The following table covers 15 iron-doped crystals that contain oxygen and gives their gap between filled and empty levels, change in volume per atom, distance to the site's neighbours and maximum atomic spin moment as calculated with HSE06 in the unnamed plane-wave code.

```json
[
  {"crystal": "GeO2", "crystal structure": "P3_121", "defect": "Fe-doped, cell of 27 atoms", "gap between filled and empty levels (eV)": 2.39, "change in volume (%)": 1.60, "mean distance to neighbours (Å)": 1.762, "max. spin moment of an atom (μB)": 3.230},
  {"crystal": "In2Si2O7", "crystal structure": "C2/m", "defect": "Fe-doped, cell of 44 atoms", "gap between filled and empty levels (eV)": 2.35, "change in volume (%)": 1.10, "mean distance to neighbours (Å)": 1.793, "max. spin moment of an atom (μB)": 3.169},
  {"crystal": "HfO2", "crystal structure": "P4_2/nmc", "defect": "Fe-doped, cell of 48 atoms", "gap between filled and empty levels (eV)": 2.14, "change in volume (%)": 1.07, "mean distance to neighbours (Å)": 1.796, "max. spin moment of an atom (μB)": 3.384},
  {"crystal": "Ni2SiO4", "crystal structure": "spinel", "defect": "Fe-doped, cell of 28 atoms", "gap between filled and empty levels (eV)": 3.03, "change in volume (%)": 0.87, "mean distance to neighbours (Å)": 2.102, "max. spin moment of an atom (μB)": 3.584},
  {"crystal": "SiO2", "crystal structure": "I-42d", "defect": "Fe-doped, cell of 24 atoms", "gap between filled and empty levels (eV)": 2.25, "change in volume (%)": 0.68, "mean distance to neighbours (Å)": 1.753, "max. spin moment of an atom (μB)": 3.208},
  {"crystal": "Y2Si2O7", "crystal structure": "P2_1/m", "defect": "Fe-doped, cell of 44 atoms", "gap between filled and empty levels (eV)": 2.63, "change in volume (%)": 0.52, "mean distance to neighbours (Å)": 1.764, "max. spin moment of an atom (μB)": 3.096},
  {"crystal": "Ga2O3", "crystal structure": "C2/m", "defect": "Fe-doped, cell of 40 atoms", "gap between filled and empty levels (eV)": 4.10, "change in volume (%)": 0.43, "mean distance to neighbours (Å)": 2.031, "max. spin moment of an atom (μB)": 4.165},
  {"crystal": "InGaZnO4", "crystal structure": "R3m", "defect": "Fe-doped, cell of 49 atoms", "gap between filled and empty levels (eV)": 2.77, "change in volume (%)": 0.26, "mean distance to neighbours (Å)": 1.958, "max. spin moment of an atom (μB)": 4.083},
  {"crystal": "BaLa2PdO5", "crystal structure": "P4/mbm", "defect": "Fe-doped, cell of 36 atoms", "gap between filled and empty levels (eV)": 3.27, "change in volume (%)": 0.03, "mean distance to neighbours (Å)": 1.971, "max. spin moment of an atom (μB)": 3.523},
  {"crystal": "BaSc2Se4O12", "crystal structure": "P-1", "defect": "Fe-doped, cell of 38 atoms", "gap between filled and empty levels (eV)": 3.03, "change in volume (%)": -1.16, "mean distance to neighbours (Å)": 1.725, "max. spin moment of an atom (μB)": 3.029},
  {"crystal": "In2O3", "crystal structure": "R-3c", "defect": "Fe-doped, cell of 40 atoms", "gap between filled and empty levels (eV)": 2.65, "change in volume (%)": -1.28, "mean distance to neighbours (Å)": 2.082, "max. spin moment of an atom (μB)": 4.169},
  {"crystal": "Bi2SeO2", "crystal structure": "I4/mmm", "defect": "Fe-doped, cell of 25 atoms", "gap between filled and empty levels (eV)": 1.10, "change in volume (%)": -1.37, "mean distance to neighbours (Å)": 1.967, "max. spin moment of an atom (μB)": 4.018},
  {"crystal": "SrSnO3", "crystal structure": "Imma", "defect": "Fe-doped, cell of 30 atoms", "gap between filled and empty levels (eV)": 0.91, "change in volume (%)": -1.97, "mean distance to neighbours (Å)": 1.960, "max. spin moment of an atom (μB)": 3.556},
  {"crystal": "Ta2O5", "crystal structure": "Cmmm", "defect": "Fe-doped, cell of 28 atoms", "gap between filled and empty levels (eV)": 1.32, "change in volume (%)": -2.89, "mean distance to neighbours (Å)": 1.858, "max. spin moment of an atom (μB)": 2.380},
  {"crystal": "Nb2O5", "crystal structure": "C2/c", "defect": "Fe-doped, cell of 28 atoms", "gap between filled and empty levels (eV)": 2.23, "change in volume (%)": -2.91, "mean distance to neighbours (Å)": 1.871, "max. spin moment of an atom (μB)": 2.143}
]
```

Crystals with a larger distance to the site's neighbours mostly have a larger maximum atomic spin moment as well. Compare Fe-doped Nb2O5 and Fe-doped GeO2. The distance to the site's neighbours of Fe-doped Nb2O5 is larger, 1.871 Å against 1.762 Å, yet its maximum atomic spin moment of 2.143 μB is smaller than the 3.230 μB of Fe-doped GeO2. Fe-doped In2O3 has the largest maximum atomic spin moment in the table, at 4.169 μB, and Fe-doped Nb2O5 the smallest, at 2.143 μB. The mean maximum atomic spin moment is 3.807 μB over the 3 crystals that contain indium and 3.276 μB over the others.